The table below lists the densities of states near the Fermi level of 12 crystals that contain aluminium, calculated with PBE in CP2K 2026.2. The structures used were not relaxed with the present method but had been relaxed earlier with PBEsol. The mean atomic mass in the table is not a result of the calculations but follows directly from the formula.

| crystal | structure | mean atomic mass (u) | DOS within 0.2 eV of the Fermi level (states/eV per atom) |
|---|---|---|---|
| Ta3Al | Pm-3n | 142 | 1.41 |
| AlCd3Pt3As | Pmm2 | 128 | 0.28 |
| AlCd3Ir3As | Pmm2 | 127 | 0.52 |
| Al3Cu2Pt | P4/mmm | 67 | 0.27 |
| Al4CuAu | I422 | 61 | 0.36 |
| Ti2Al5W | Pmm2 | 52 | 0.57 |
| Al4Ni3Ag | Cmmm | 49 | 0.32 |
| TiTaAl6 | C2/m | 49 | 0.31 |
| Al6Ag | C2/m | 39 | 0.37 |
| TiAl3Cu | P3m1 | 38 | 0.60 |
| Sr2VAlO6 | P4/mmm | 35 | 0.09 |
| Cr2AlB2 | Cmmm | 31 | 0.50 |

Of all entries, Ta3Al has the highest density of states near the Fermi level, at 1.41 states/eV per atom, while Sr2VAlO6 has the lowest density of states near the Fermi level, at 0.09 states/eV per atom. In this set of crystals, mean atomic mass and density of states near the Fermi level do not appear to be related in any clear way.